**Crystals that contain sulfur and their calculated density and mean nearest-neighbour distance**

For 8 crystals that contain sulfur, the table gives the density and mean nearest-neighbour distance. These are calculated values, obtained with PET-MAD-S 1.6 in UPET. The mean atomic mass is not a result of the calculations. It follows directly from the formula of each crystal.

```
crystal	structure	mean atomic mass (u)	density (g/cm³)	mean nearest-neighbour distance (Å)
CaMgCuS3	P-6	37	3.00	2.378
AlCuS2	Pmn2_1	39	3.46	2.224
MgCu2SnS4	I-42m	50	4.00	2.344
AlGaIn2S6	P-6m2	52	4.12	2.446
Zn3SeS2	I-4m2	57	4.56	2.361
CdS	P6_3mc	72	4.73	2.544
Cd2TeS	P-4m2	96	5.31	2.644
Hg2SeS	P3m1	128	7.61	2.600
```

In most of the table, the density grows with the mean nearest-neighbour distance, so that a larger mean nearest-neighbour distance tends to come with a higher density. One exception: CaMgCuS3 has a larger mean nearest-neighbour distance than MgCu2SnS4 (2.378 Å against 2.344 Å), while its density is lower (3.00 g/cm³ against 4.00 g/cm³). The mean nearest-neighbour distance is largest for Cd2TeS, at 2.644 Å, and smallest for AlCuS2, at 2.224 Å.

Whether all of these crystals can be made is not something these calculations reveal. Some exist only on paper.